## Calculated values of mean nearest-neighbour distance and layer spacing across sheets that contain oxygen

The table that follows reports the mean nearest-neighbour distance and layer spacing of 14 sheets that contain oxygen, each calculated with MACE-MPA-0+D3(BJ) in MACE 0.3.16.

```
crystal	form	mean nearest-neighbour distance (Å)	layer spacing (Å)
LaBiS2O	2 layers	2.5127	13.771
CeSO	2 layers	2.4597	13.552
Cu2Bi2SeSO2	3 layers	2.3493	8.526
BiBrO	3 layers	2.6200	7.952
Li4I2O	3 layers	2.2201	7.578
Nb2O5	2 layers	1.8625	7.182
As2O3	2 layers	1.8164	6.635
Ge2CO2	3 layers	1.8622	6.259
PbO	4 layers	2.2652	5.852
SnPbO2	3 layers	2.2786	5.377
CrTeO6	2 layers	1.7392	4.865
V2O5	2 layers	1.7236	4.492
PtO2	turned 180°, O over a deeper O	2.0533	4.435
SI2O6	2 layers	1.7195	4.312
```

Crystals with a larger mean nearest-neighbour distance tend to have a larger layer spacing as well. An exception is SnPbO2: its mean nearest-neighbour distance is larger than that of Nb2O5 (2.2786 Å against 1.8625 Å), yet its layer spacing is smaller (5.377 Å against 7.182 Å). Of all the entries, LaBiS2O reaches the largest layer spacing, 13.771 Å, whereas SI2O6 shows the smallest, 4.312 Å.